## Crystals that contain lithium: calculated effective electron mass and band gap

For 6 crystals that contain lithium, the table gives the effective electron mass and band gap as we calculate them with PBEsol, using VASP. All structures have already been relaxed with PBE, and we use them as they are. The mean atomic mass does not come from the calculations: it follows from the formula.

```
crystal    structure  electron mass (mₑ)  band gap (eV)  mean atomic mass (u)
Li3SiC2         Imm2               0.843           1.06                    12
Li2NbVO6         R-3               0.559           1.27                    25
Li6CdCl8       Fm-3m               0.469           4.04                    29
BaLi4N2     I4_1/amd               0.281           0.67                    28
LiZr2AlO6       Pmm2               0.537           2.15                    31
Li6MgO4       P6_3mc               0.598           4.25                    12
```

Sorting by band gap leaves the effective electron mass without a clear pattern.